# Point defects in crystals that contain phosphorus: outward shift of the neighbours and maximum atomic spin moment

For 11 point defects in crystals that contain phosphorus we calculated the outward shift of the neighbours and maximum atomic spin moment with r2SCAN, using VASP 6.6.1. The results are collected in the table below.

| crystal | crystal structure | defect | mean outward shift of neighbours (Å) | max. spin moment of an atom (μB) |
|---|---|---|---|---|
| Al6As5P | Pm | As-on-Al antisite (site 5 of 6), cell of 24 atoms | 0.12 | 0.000 |
| Al2Ga2SbAs2P | Fmm2 | P vacancy, cell of 31 atoms | −0.14 | 0.054 |
| Al5GaSb2P4 | Cm | P vacancy (site 2 of 4), cell of 23 atoms | 0.00 | 0.085 |
| Al7As6P | R3m | As vacancy (site 4 of 6), cell of 41 atoms | −0.24 | 0.086 |
| K4CdP2 | R-3m | K vacancy (9-fold site), cell of 27 atoms | −0.08 | 0.087 |
| AlGa2In3P6 | P3m1 | P vacancy (site 5 of 6), cell of 35 atoms | −0.27 | 0.122 |
| Na3P | P6_3/mmc | Na vacancy (9-fold site), cell of 23 atoms | −0.27 | 0.136 |
| GaAlP2 | Cm | P vacancy (site 3 of 6), cell of 35 atoms | −0.17 | 0.170 |
| AlP | wurtzite | Al-on-P antisite, cell of 36 atoms | 0.17 | 0.184 |
| B6P5N | Cm | P vacancy (site 3 of 3), cell of 35 atoms | 0.06 | 0.236 |
| Al3GaP4 | Cm | Ga-on-P antisite (site 2 of 4), cell of 32 atoms | 0.11 | 0.365 |

Within this set, the maximum atomic spin moment does not vary with the outward shift of the neighbours in any systematic way.